Crystals that contain gallium and their calculated minimum direct gaps

The entries in the table are the minimum direct gaps of 12 crystals that contain gallium, computed with HSE06 in VASP 6.6.1. The atomic positions and cell shapes had already been relaxed with r2SCAN before the present calculations. The mean atomic mass is simply obtained from the formula, whereas the other values come from the calculations.

\begin{tabular}{lrr}
\hline
crystal & mean atomic mass (u) & minimum direct gap (eV) \\
\hline
GaIn2Sb2P (I-4m2) & 96 & 0.4 \\
GaCd2AgSe4 (I-42m) & 90 & 1.4 \\
GaIn5As3P3 (Cm) & 80 & 1.0 \\
Al4GaSb5 (Imm2) & 79 & 1.8 \\
Al2Ga2SbAs3 (Amm2) & 67 & 0.9 \\
GaIn5N6 (P-6m2) & 61 & 1.1 \\
GaS (Pnnm) & 51 & 2.9 \\
Al2Ga3InN6 (P-4m2) & 38 & 2.7 \\
ScGaN2 (C2/m) & 36 & 2.6 \\
Al5GaP6 (P3m1) & 33 & 3.1 \\
GaB2PN2 (P3m1) & 25 & 2.2 \\
AlGaB2N4 (R3m) & 22 & 5.0 \\
\hline
\end{tabular}

As a rule, though not always, a crystal with a larger minimum direct gap has a lower mean atomic mass. GaCd2AgSe4 and Al2Ga2SbAs3 show that the rule can fail. The minimum direct gap is larger for GaCd2AgSe4 (1.4 eV) than for Al2Ga2SbAs3 (0.9 eV), whereas the mean atomic mass is higher for GaCd2AgSe4 (90 u) than for Al2Ga2SbAs3 (67 u). If we separate the 3 crystals that contain antimony from the others, their mean minimum direct gap is 1.0 eV against 2.4 eV. The minimum direct gap ranges from 0.4 eV for GaIn2Sb2P to 5.0 eV for AlGaB2N4.